## Calculated formation energy, density of states near the Fermi level and mean nearest-neighbour distance of crystals that contain germanium

Calculations with PBEsol in Quantum ESPRESSO provided the formation energy, density of states near the Fermi level and mean nearest-neighbour distance of 7 crystals that contain germanium, which are summarized in the table below. The mean atomic mass requires no calculation of the crystal. It is obtained from the formula alone.

| crystal | structure | formation energy (eV/atom) | mean atomic mass (u) | DOS within 0.2 eV of the Fermi level (states/eV per atom) | mean nearest-neighbour distance (Å) |
|---|---|---|---|---|---|
| SiGeC | P3m1 | 1.18 | 37.58 | 0.23 | 2.03 |
| Ge4C | Imma | 0.63 | 60.51 | 0.18 | 2.26 |
| GePb2 | fluorite | 0.14 | 162.34 | 0.29 | 3.07 |
| YNi2GeB2 | I4/mmm | -0.19 | 50.09 | 0.34 | 2.15 |
| ZnGeS2 | R-3m | -0.40 | 50.53 | 0.09 | 2.56 |
| HfTiGe2 | Cmmm | -0.53 | 92.90 | 0.48 | 2.63 |
| CaRu2GeO6 | Fm-3m | -1.23 | 41.08 | 0.51 | 2.09 |

Of all entries, SiGeC shows the smallest mean nearest-neighbour distance, 2.03 Å, and GePb2 the largest, 3.07 Å. There is a general tendency for the mean atomic mass to be higher in crystals whose mean nearest-neighbour distance is larger. An exception is found in ZnGeS2 and Ge4C. The mean nearest-neighbour distance is 2.56 Å for ZnGeS2 and 2.26 Å for Ge4C, so ZnGeS2 has the larger mean nearest-neighbour distance, while its mean atomic mass, 50.53 u, is lower than that of Ge4C, 60.51 u.